For 8 point defects in crystals that contain oxygen the gap between filled and empty levels, change in volume per atom and maximum atomic spin moment were computed with PBEsol, using the unnamed plane-wave code, and the results are listed below.

| crystal | crystal structure | defect | gap between filled and empty levels (eV) | change in volume (%) | max. spin moment of an atom (μB) |
|---|---|---|---|---|---|
| ZnAl2O4 | spinel | Co-doped, cell of 28 atoms | 1.04 | −0.034 | 2.41 |
| V2O5 | Pmmn | As-doped, cell of 28 atoms | 0.00 | 0.918 | 0.89 |
| CaAl2O4 | P2_1/m | Ti-doped, cell of 56 atoms | 0.29 | 1.139 | 0.62 |
| ZnSiO3 | Imm2 | 16.7% N | 0.12 | 1.721 | 0.46 |
| SrMoO4 | I4_1/a | Ti-doped, cell of 24 atoms | 0.00 | −0.077 | 0.39 |
| GaInO3 | Cm | Hg-doped, cell of 30 atoms | 0.21 | 0.865 | 0.21 |
| LiNbO3 | R-3 | H-doped, cell of 40 atoms | 0.40 | 0.242 | 0.21 |
| Y2Si2O7 | P2_1/m | Sb-doped, cell of 44 atoms | 0.63 | 1.493 | 0.17 |

Comparing the gap between filled and empty levels with the maximum atomic spin moment across the table, no obvious trend shows up.